**Maximum gap near the Fermi level and defect formation energy of point defects in crystals that contain selenium**

PBEsol calculations in VASP supplied the maximum gap near the Fermi level and defect formation energy of the 11 point defects in crystals that contain selenium in the following table.

| crystal | crystal structure | defect | max. gap near the Fermi level (eV) | defect formation energy (eV) |
|---|---|---|---|---|
| Al2CuAgSe4 | I-4 | Al vacancy (site 1 of 2), cell of 31 atoms | 1.0 | 3.5 |
| Cd3Se2S | Cm | Se vacancy (site 4 of 4), cell of 23 atoms | 1.2 | 2.5 |
| CdPbSeS | R3m | S vacancy, cell of 27 atoms | 0.3 | 2.2 |
| Ga6Te3SeS2 | – | S vacancy, sheet, cell of 35 atoms | 0.5 | 3.2 |
| W4SeS7 | – | S vacancy (site 1 of 3), sheet, cell of 35 atoms | 1.3 | 3.0 |
| Na2H6SeSO10 | P1 | S interstitial, cell of 41 atoms | 2.8 | 0.3 |
| Te2Se7 | P1 | Se vacancy (site 5 of 7), cell of 35 atoms | 0.4 | 1.0 |
| PtSnTeSe2S | – | Sn-on-Te antisite, sheet, cell of 36 atoms | 0.6 | 0.9 |
| GaSe | – | Se vacancy (site 2 of 3), sheet, cell of 35 atoms | 1.3 | 1.6 |
| Mg4TeSe2S | Cm | S-on-Te antisite, cell of 32 atoms | 2.1 | -1.2 |
| Zn5SeS4 | R3m | S vacancy (site 4 of 4), cell of 29 atoms | 1.4 | 3.7 |

Between maximum gap near the Fermi level and defect formation energy the table reveals no consistent trend. No crystal in the table exceeds the S interstitial in Na2H6SeSO10 in maximum gap near the Fermi level (2.8 eV), and none falls below the S vacancy in CdPbSeS (0.3 eV).

Defect energies are for neutral defects, with atoms exchanged with the pure elements.